# Lithium-doped crystals: calculated distance to the site's neighbours and substitution energy

This table gives the distance to the site's neighbours and substitution energy of 6 lithium-doped crystals, as obtained from LDA calculations carried out in the unnamed plane-wave code.

```
crystal     crystal structure                             defect  mean distance to neighbours (Å)  substitution energy (eV)
CuC2S2N2                    –  Li-doped, sheet, cell of 35 atoms                             1.93                      −1.6
Al2CoCu                  Cmmm         Li-doped, cell of 36 atoms                             2.43                       0.8
Al6CuIrMo                I4mm         Li-doped, cell of 36 atoms                             2.58                       1.2
AuSb2                    Pa-3         Li-doped, cell of 24 atoms                             2.69                       0.0
In2Au            antifluorite         Li-doped, cell of 24 atoms                             2.73                       0.6
MgSc4Al2Cd               R-3m         Li-doped, cell of 32 atoms                             2.89                       0.2
```

The substitution energy ranges from −1.6 eV for Li-doped CuC2S2N2 to 1.2 eV for Li-doped Al6CuIrMo. We find no clear connection between the substitution energy and the distance to the site's neighbours for these crystals. If the table is split into the 3 crystals that contain aluminium and the others, the mean substitution energy is 0.7 eV for the first group and −0.3 eV for the second.